The degree of spin polarisation near the Fermi level, maximum atomic spin moment and density of states near the Fermi level shown here were obtained from revPBE calculations in SIESTA for 6 crystals that contain chromium.

| crystal | structure | degree of spin polarisation (%) | max. spin moment of an atom (μB) | DOS within 0.2 eV of the Fermi level (states/eV per atom) |
|---|---|---|---|---|
| NbCr3N4 | P4/mmm | 25 | 2.7 | 0.401 |
| TaCrC2 | P4/mmm | 42 | 2.4 | 0.407 |
| TiCrCN | R3m | 43 | 2.3 | 0.547 |
| CaLu2CrO6 | R-3 | 100 | 2.0 | 0.539 |
| CaLa2CrO6 | R-3 | 100 | 1.9 | 0.595 |
| CrWSiN | Pmm2 | 13 | 1.2 | 0.511 |

Crystals with a higher degree of spin polarisation near the Fermi level tended to have a higher density of states near the Fermi level as well. The trend was broken by NbCr3N4 and CrWSiN: although the degree of spin polarisation near the Fermi level of NbCr3N4 (25 %) was higher than that of CrWSiN (13 %), its density of states near the Fermi level (0.401 states/eV per atom) was lower than that of CrWSiN (0.511 states/eV per atom). The density of states near the Fermi level ranged from 0.401 states/eV per atom for NbCr3N4 to 0.595 states/eV per atom for CaLa2CrO6.